### Mean nearest-neighbour distance and work function for films that contain copper

The following values are calculated, not measured: mean nearest-neighbour distance and work function for 9 films that contain copper, obtained with PBE in VASP.

```
crystal	crystal structure	film	mean nearest-neighbour distance (Å)	work function (eV)
Hf2Cu(001)	I4/mmm	11.2 Å	2.80	3.94
Cu4GeSb(001)	–	12 Å, Ge at the surface	2.56	4.44
Al2CuAg(010)	Cm	4.4 Å	2.56	4.24
LiCu3(100)	I4/mmm	5.5 Å	2.49	3.95
NiCuAu(010)	–	7 Å, Au at the surface	2.48	5.12
NiCu2(110)	C2/m	9.9 Å	2.46	4.52
CuSe2(100)	Pnnm	10.1 Å	2.41	5.01
Al3Ni2Cu2(001)	C2/m	5.9 Å	2.39	4.35
Sr2CuO4(001)	I4/mmm	12.4 Å	2.12	3.82
```

The work function does not follow the mean nearest-neighbour distance in any recognisable pattern here. The mean nearest-neighbour distance ranges from 2.12 Å for Sr2CuO4(001) to 2.80 Å for Hf2Cu(001).